# Calculated elastic constant C11, linear thermal expansion coefficient at 300 K and transverse speed of sound for crystals that contain germanium

Here you find 7 crystals that contain germanium, each with its elastic constant C11, linear thermal expansion coefficient at 300 K and transverse speed of sound. These numbers come from PET-OMAD-S calculations run in UPET.

| crystal | structure | C11 (GPa) | linear thermal expansion at 300 K (×10⁻⁶/K) | transverse speed of sound (km/s) |
|---|---|---|---|---|
| CdGeAs2 | I-42d | 84.09 | 5 | 2.17 |
| Ge2Sn | I4_1/amd | 92.64 | 4 | 2.22 |
| GeO2 | I-42d | 59.43 | 1 | 2.36 |
| HfGeTe | P4/nmm | 154.11 | 11 | 2.38 |
| LaAlGe | I4_1md | 106.25 | 17 | 2.67 |
| SiGe2C | P-4m2 | 187.35 | 5 | 3.72 |
| GeO2 | Pa-3 | 456.00 | 7 | 4.76 |

- In most cases, the crystal with the higher transverse speed of sound also has the higher elastic constant C11.
- This does not hold for GeO2 (I-42d) and CdGeAs2. The transverse speed of sound of GeO2 (I-42d) is higher (2.36 km/s against 2.17 km/s), but its elastic constant C11 of 59.43 GPa is lower than the 84.09 GPa of CdGeAs2.
- The highest transverse speed of sound in the table belongs to GeO2 (Pa-3), with 4.76 km/s, and the lowest to CdGeAs2, with 2.17 km/s.